The mean nearest-neighbour distance, effective electron mass, effective hole mass and formation energy of 9 crystals of three elements follow, all computed in VASP with r2SCAN.

| crystal | mean nearest-neighbour distance (Å) | electron mass (mₑ) | hole mass (mₑ) | formation energy (eV/atom) |
|---|---|---|---|---|
| SrPH (R3m) | 1.857 | 0.4 | 0.352 | -0.90 |
| YAg3Br6 (Fm-3m) | 2.966 | 0.4 | 0.650 | -0.88 |
| TaInO4 (Cmmm) | 2.008 | 0.7 | 1.914 | -2.61 |
| ZrPb2O6 (P-3m1) | 2.236 | 0.2 | 2.111 | -1.82 |
| AlInO3 (R3c) | 1.930 | 0.3 | 2.735 | -2.56 |
| SrSeS (Cmme) | 2.538 | 0.8 | 0.843 | -1.49 |
| NbRuBi (half-Heusler) | 2.718 | 0.3 | 0.637 | -0.15 |
| HgPbS2 (P3m1) | 2.636 | 0.2 | 0.722 | -0.30 |
| Zn6Te5Se (P31m) | 2.569 | 0.1 | 0.282 | -0.60 |

The formation energy ranges from -2.61 eV/atom for TaInO4 to -0.15 eV/atom for NbRuBi. Sorting by effective hole mass roughly reverses the order by formation energy: the larger the effective hole mass, the lower the formation energy, on the whole.

Not every pair follows the rule. The effective hole mass of HgPbS2 is larger than that of SrPH, 0.722 mₑ against 0.352 mₑ, yet its formation energy, -0.30 eV/atom, is higher than that of SrPH, -0.90 eV/atom. Compare also NbRuBi with Zn6Te5Se: the larger effective hole mass belongs to NbRuBi at 0.637 mₑ, against 0.282 mₑ for Zn6Te5Se, yet NbRuBi has the higher formation energy, -0.15 eV/atom against -0.60 eV/atom. The 3 crystals that contain oxygen have a mean formation energy of -2.33 eV/atom, the rest -0.72 eV/atom.